Below are band gap and effective electron mass of 9 crystals that contain oxygen. All values come from revPBE calculations run in GPAW. Relaxation was done separately, with PBE, ahead of these calculations.

\begin{tabular}{lrrr}
\hline
crystal & structure & band gap (eV) & electron mass (mₑ) \\
\hline
SiO2 & P6\_322 & 6.383 & 3.76 \\
HfTiO4 & Pc & 2.886 & 2.06 \\
AlInN2O8 & C2 & 3.180 & 0.67 \\
Si2GeO6 & C222 & 4.637 & 0.55 \\
AlInCu2O4 & Pnnm & 0.943 & 0.53 \\
BeSO4 & F-43m & 6.313 & 0.45 \\
HfGeO4 & P2\_1/c & 2.447 & 0.41 \\
SrAl2SnO6 & R32 & 0.722 & 0.26 \\
Sr2ZrPbO6 & P4/mmm & 0.691 & 0.22 \\
\hline
\end{tabular}

Crystals with a larger effective electron mass mostly have a larger band gap. Not every pair follows this. For HfTiO4 the effective electron mass is 2.06 mₑ, for BeSO4 it is 0.45 mₑ, yet the band gap of HfTiO4, at 2.886 eV, is smaller than the 6.313 eV of BeSO4. Mean band gap: 1.615 eV for the 3 crystals that contain aluminium, 3.893 eV for the rest.